# Lattice parameter c and lattice parameter b of crystals of space group Fdd2 that contain silicon

The lattice parameter c and lattice parameter b reported here for 6 crystals of space group Fdd2 that contain silicon are calculated values. I obtained them with MACE-MPA-0, as implemented in MACE 0.3.16, and list them in the table.

<table>
<tr><th>crystal</th><th>c (Å)</th><th>b (Å)</th></tr>
<tr><td>TaSiGe</td><td>8.43</td><td>8.96</td></tr>
<tr><td>TiSiGe</td><td>8.40</td><td>8.79</td></tr>
<tr><td>MoSiGe</td><td>8.23</td><td>8.89</td></tr>
<tr><td>WSiGe</td><td>8.16</td><td>8.90</td></tr>
<tr><td>VSiGe</td><td>8.11</td><td>8.55</td></tr>
<tr><td>PdPtSi4</td><td>5.65</td><td>12.12</td></tr>
</table>

I see no systematic connection between the lattice parameter b and the lattice parameter c in these data. In this set, the lattice parameter c is largest for TaSiGe and smallest for PdPtSi4, at 8.43 Å and 5.65 Å respectively.